**Summary of elastic constant C11, Young's modulus and elastic constant C33 across crystals of four elements**

Entries: 14 crystals of four elements. Columns: elastic constant C11, Young's modulus and elastic constant C33, as calculated with PET-OMAD-S+D3(BJ) in UPET.

```
crystal              C11 (GPa)  Young's modulus (GPa)  C33 (GPa)
GaBAsN (P-6m2)           376.3                  91.54       41.3
In4GeBi2Te (I-42m)        52.6                  35.72       52.4
Cs2Sn2Br3Cl3 (P4mm)       60.5                  27.28       61.3
Mg2Cd2TeS3 (R3m)          77.0                  41.09       88.0
Al2GaSbAs2 (I-4m2)       111.8                  82.84       93.3
Ga4SbAs2P (P-42m)        101.2                  94.93      101.4
MgZn2SeS2 (P3m1)         107.9                  62.54      119.5
AlGa5As4P2 (R3)          133.1                 100.11      157.3
GaBiTeO6 (P312)          257.3                 163.07      169.1
ScAl2InN4 (P-42m)        226.5                 186.80      253.0
AlBAsN (R3m)             305.5                 225.85      334.1
Y3Sc2InN6 (P-3m1)        351.5                 293.63      344.0
Y2Al5InN8 (R-3m)         436.0                 355.19      518.3
ScAl2GaN4 (R3m)          504.9                 406.08      529.7
```

The elastic constant C33 and the Young's modulus tend to rise together, with some exceptions. Mg2Cd2TeS3 and GaBAsN run against this: Mg2Cd2TeS3 has the higher elastic constant C33 (88.0 GPa against 41.3 GPa), yet its Young's modulus is lower, 41.09 GPa against 91.54 GPa. Of the entries, 6 contain nitrogen. Their elastic constant C33 averages 336.7 GPa, that of the others 105.3 GPa. Of all entries, ScAl2GaN4 has the highest elastic constant C33 at 529.7 GPa, while GaBAsN has the lowest at 41.3 GPa.